# On the band gaps of crystals that contain nitrogen

Here we turn to 10 crystals that contain nitrogen. Their band gaps, as listed in the table, come from calculations with WC performed in FLEUR. The structures used here are those obtained from a preceding relaxation with PBEsol. The mean atomic mass is not a calculated result. It follows directly from the chemical formula.

| crystal | structure | mean atomic mass (u) | band gap (eV) |
|---|---|---|---|
| BN | zinc blende | 12.41 | 4.35 |
| ScAl2N3 | P3m1 | 23.49 | 2.86 |
| AlGa2N3 | P-3m1 | 34.74 | 1.59 |
| AlGa2N3 | Immm | 34.74 | 1.27 |
| Ge5SnN8 | R-3m | 42.42 | 1.26 |
| InB2N3 | P3m1 | 29.74 | 0.00 |
| TaMo3N4 | P-6m2 | 65.60 | 0.00 |
| TaNbCN | R3m | 74.97 | 0.00 |
| Zr2Nb3CN4 | Immm | 52.92 | 0.00 |
| Zr3CN2 | I4/mmm | 52.28 | 0.00 |

Where the mean atomic mass is higher, the band gap is usually smaller. Counter to this trend, the mean atomic mass of Ge5SnN8 (42.42 u) is higher than that of InB2N3 (29.74 u), and yet the band gap of Ge5SnN8 (1.26 eV) is larger than that of InB2N3 (0.00 eV). Splitting the table, one finds a mean band gap of 0.00 eV among the 3 crystals that contain carbon and of 1.62 eV among the others.